In this section we compare 18 crystals of space group Imm2. With PET-OMAD-S in UPET, we calculate their formation energy and maximum zone-centre phonon frequency without LO shift, which the table lists.

| crystal | formation energy (eV/atom) | max. phonon at Γ, no LO shift (cm⁻¹) |
|---|---|---|
| GaIn4Sb5 | -0.08 | 197 |
| Ga3Sb2As | -0.18 | 246 |
| Cd2HgSe2S | -0.45 | 252 |
| GaIn2AsP2 | -0.25 | 328 |
| MgCd2S3 | -0.90 | 337 |
| Ga3In2P5 | -0.31 | 359 |
| Nb2AsP | -0.92 | 361 |
| SiGe5 | 0.01 | 379 |
| ScGaInN3 | -0.64 | 568 |
| Si8GeC | 0.15 | 570 |
| La2Sc2Ga2InN7 | -0.81 | 615 |
| Ti3MoN2 | -1.25 | 656 |
| TiVW2N2 | -0.74 | 675 |
| Re3WB8 | -0.45 | 769 |
| HfSi2C3 | 0.26 | 869 |
| Si2SnC3 | 0.56 | 873 |
| LiAuB2C2 | 0.09 | 1119 |
| Hf3C3N8 | -0.25 | 1356 |

We find no clear connection between the formation energy and the maximum zone-centre phonon frequency without LO shift of these crystals. Taking the 4 crystals that contain silicon as one group, we obtain a mean formation energy of 0.25 eV/atom. The other crystals give -0.51 eV/atom.